Calculated density and mean nearest-neighbour distance of crystals that contain potassium

The following table collects density and mean nearest-neighbour distance for 10 crystals that contain potassium. These are calculated values, obtained with PET-MAD-S 1.6 using UPET. The mean atomic mass in the table is not a result of the calculations. It follows directly from the formula. Calculations of this kind do not tell us whether all of these crystals can actually be made, and some of them exist only on paper.

| crystal | structure | density (g/cm³) | mean atomic mass (u) | mean nearest-neighbour distance (Å) |
|---|---|---|---|---|
| KPH2SO3 | Cm | 2.2 | 19.02 | 1.49 |
| K2LiVS4 | Fddd | 2.1 | 33.04 | 2.46 |
| KZnF3 | cubic perovskite | 4.1 | 32.29 | 2.19 |
| Rb3KCl2F2 | Pm | 2.7 | 50.55 | 2.79 |
| K2BrCl | P4mm | 2.8 | 48.39 | 3.34 |
| CsK3Ag2BiSb | Pm | 4.5 | 99.59 | 3.20 |
| K2HF | P4/mmm | 2.0 | 24.55 | 2.71 |
| KAgGeS3 | P2_1 | 3.4 | 52.63 | 2.41 |
| K4AgAuSbAs | Cm | 4.3 | 82.24 | 3.00 |
| KNaPbP2 | P-4m2 | 3.4 | 66.25 | 2.86 |

Among the crystals in the table, K2BrCl has the largest mean nearest-neighbour distance (3.34 Å), and KPH2SO3 has the smallest mean nearest-neighbour distance (1.49 Å). Crystals with a larger mean nearest-neighbour distance tend to have a higher mean atomic mass as well. K2BrCl and KNaPbP2 are one example that goes against this tendency. K2BrCl has the larger mean nearest-neighbour distance (3.34 Å against 2.86 Å), but its mean atomic mass is lower: 48.39 u against 66.25 u.